# Calculated change in volume per atom, distance to the site's neighbours and substitution energy of point defects in crystals that contain magnesium

Calculations with PET-OMat-S in UPET provided the change in volume per atom, distance to the site's neighbours and substitution energy of the 10 point defects in crystals that contain magnesium in the table.

\begin{tabular}{lrrrrr}
\hline
crystal & crystal structure & defect & change in volume (\%) & mean distance to neighbours (Å) & substitution energy (eV) \\
\hline
MgZnSi2O6 & R3 & Bi-doped, cell of 40 atoms & 5.99 & 2.34 & 6.90 \\
MgF2 & rutile & Au-doped, +1.5\% biaxial strain in the (001) plane, cell of 24 atoms & 3.86 & 2.27 & 8.97 \\
Mg2Zn2SeS3 & P3m1 & Sb-doped, +1.6\% biaxial strain in the (0001) plane, cell of 32 atoms & 1.25 & 2.57 & 2.41 \\
MgZn2O3 & P3m1 & Ag-doped, cell of 48 atoms & 1.14 & 2.25 & 3.57 \\
MgZn2HgSe4 & Pmm2 & Cl-doped, cell of 32 atoms & 0.85 & 2.84 & -0.33 \\
MgZnSeS & P3m1 & Cl-doped, cell of 48 atoms & 0.85 & 2.68 & 0.32 \\
Mg2SeS & P-4m2 & As-doped, cell of 32 atoms & 0.71 & 2.55 & 2.70 \\
MgAl2Cu & Cmcm & Cd-doped, cell of 48 atoms & 0.29 & 3.01 & 0.62 \\
MgSe & zinc blende & Mn-doped, cell of 54 atoms & -0.23 & 2.55 & 1.66 \\
NaMg4Sc & F-43m & Ta-doped, cell of 24 atoms & -2.87 & 3.43 & 2.71 \\
\hline
\end{tabular}

The distance to the site's neighbours ranges from 2.25 Å for Ag-doped MgZn2O3 to 3.43 Å for Ta-doped NaMg4Sc. Crystals with a higher substitution energy tend to have a smaller distance to the site's neighbours, although not without exception. One deviation concerns Ta-doped NaMg4Sc and Cl-doped MgZnSeS: with 2.71 eV against 0.32 eV, Ta-doped NaMg4Sc has the higher substitution energy, yet its distance to the site's neighbours, 3.43 Å, is larger than the 2.68 Å of Cl-doped MgZnSeS. As-doped Mg2SeS and Ta-doped NaMg4Sc have nearly the same substitution energy (2.70 eV and 2.71 eV) but clearly different values of distance to the site's neighbours (2.55 Å and 3.43 Å). All defects are neutral, and their energies refer to atoms exchanged with the pure elements.